# Values of density and lattice parameter a for crystals with the rock-salt structure

Here 10 crystals with the rock-salt structure are listed with density and lattice parameter a. These values were calculated in UPET with PET-MAD-S 1.6. The mean atomic mass is not a calculated result. It follows from the formula.

| crystal | mean atomic mass (u) | density (g/cm³) | a (Å) |
|---|---|---|---|
| BiSe | 143.98 | 8.3 | 6.13 |
| SbSe | 100.37 | 6.3 | 5.95 |
| CuBr | 71.72 | 6.3 | 5.34 |
| YSb | 105.33 | 5.9 | 6.20 |
| SrO | 51.81 | 5.0 | 5.16 |
| SrSe | 83.30 | 4.5 | 6.27 |
| SrS | 59.84 | 3.6 | 6.05 |
| KI | 83.00 | 3.1 | 7.08 |
| CaS | 36.07 | 2.6 | 5.71 |
| NaH | 12.00 | 1.5 | 4.78 |

In most pairs of crystals, the one with the higher mean atomic mass also has the larger lattice parameter a. The tendency fails for BiSe and KI. The mean atomic mass is 143.98 u for BiSe and 83.00 u for KI. The lattice parameter a is 6.13 Å for BiSe and 7.08 Å for KI, so that of BiSe is smaller.

The lattice parameter a is largest for KI (7.08 Å). It is smallest for NaH (4.78 Å). The series SrO 5.16 Å, SrS 6.05 Å, SrSe 6.27 Å differs in one element only, taken from one group. Each step down raises the lattice parameter a.